The table collects the calculated formation energy and Fermi velocity of 9 crystals that contain molybdenum, obtained with PBE as implemented in VASP.

<table>
<tr><th>crystal</th><th>formation energy (eV/atom)</th><th>mean Fermi velocity (×10⁵ m/s)</th></tr>
<tr><td>CuMo3 (Cu3Au type)</td><td>0.20</td><td>6.2</td></tr>
<tr><td>RuMo (P-3m1)</td><td>0.12</td><td>4.3</td></tr>
<tr><td>W2Mo (CdI2 type)</td><td>0.00</td><td>7.6</td></tr>
<tr><td>AlCu2Mo (P4/mmm)</td><td>0.00</td><td>6.2</td></tr>
<tr><td>MoC (NiAs type)</td><td>−0.03</td><td>3.7</td></tr>
<tr><td>IrMo (P-3m1)</td><td>−0.07</td><td>4.7</td></tr>
<tr><td>TaWMo (Fmm2)</td><td>−0.08</td><td>7.5</td></tr>
<tr><td>TaMoCN (P4/mmm)</td><td>−0.40</td><td>6.3</td></tr>
<tr><td>NbMoN2 (P4/mmm)</td><td>−0.47</td><td>5.3</td></tr>
</table>

The Fermi velocity and the formation energy do not appear to be related in any systematic way here.